The following 14 films that contain zirconium are listed with their electron affinity, ionisation energy and band gap, as calculated with PBE in the program SIESTA 5.4.2. The geometries come from an earlier relaxation with PBEsol.

| crystal | crystal structure | film | electron affinity (eV) | ionisation energy (eV) | band gap (eV) |
|---|---|---|---|---|---|
| ZrSnS4(110) | – | 8 Å, S at the surface | 5.1 | 6.0 | 0.89 |
| SrZrO3(001) | Pnma | 8.6 Å | 1.9 | 5.4 | 3.54 |
| ZrSiC2(10-10) | P6_3mc | 11.5 Å | 2.5 | 2.7 | 0.16 |
| ZrS2(001) | P2_1/c | 12.4 Å | 4.3 | 5.3 | 1.00 |
| Zr3Sn3Se2S10(110) | – | 8 Å, Se at the surface | 5.1 | 5.8 | 0.72 |
| Zr3S2O4(100) | – | 8 Å, S at the surface | 5.1 | 6.5 | 1.35 |
| ZrHfO4(001) | P2_1 | 15.6 Å | 1.0 | 4.3 | 3.29 |
| Sr2ZrTiO6(100) | I4/m | 5.6 Å | 1.4 | 5.0 | 3.62 |
| Zr3Sn3Te2S10(110) | – | 8 Å, Te at the surface | 5.1 | 5.4 | 0.29 |
| ZrHfC2(10-10) | R-3m | 3.8 Å | 2.9 | 3.3 | 0.41 |
| ZrO2(100) | P4_2/nmc | 7.2 Å | 2.3 | 5.7 | 3.39 |
| BaZrS3(001) | Pnma | 6.9 Å | 4.3 | 5.9 | 1.61 |
| BaLa2ZrO6(001) | P2_1/c | 9.0 Å | 1.2 | 4.0 | 2.79 |
| ZrGeO4(100) | Cmmm | 9.8 Å | 6.9 | 7.4 | 0.55 |

There is a tendency for a larger electron affinity to go with a higher ionisation energy. One counterexample is ZrSiC2(10-10), whose electron affinity of 2.5 eV is larger than that of ZrHfO4(001) (1.0 eV), although its ionisation energy, 2.7 eV, is lower than the 4.3 eV of ZrHfO4(001).

ZrS2(001) and ZrO2(100) also go against the trend. ZrS2(001) has the larger electron affinity of the two, 4.3 eV against 2.3 eV, and still its ionisation energy is lower, with 5.3 eV for ZrS2(001) and 5.7 eV for ZrO2(100). The highest ionisation energy in the table belongs to ZrGeO4(100) (7.4 eV), the lowest to ZrSiC2(10-10) (2.7 eV). The 6 crystals that contain sulfur have a mean ionisation energy of 5.8 eV, compared with 4.7 eV for the others.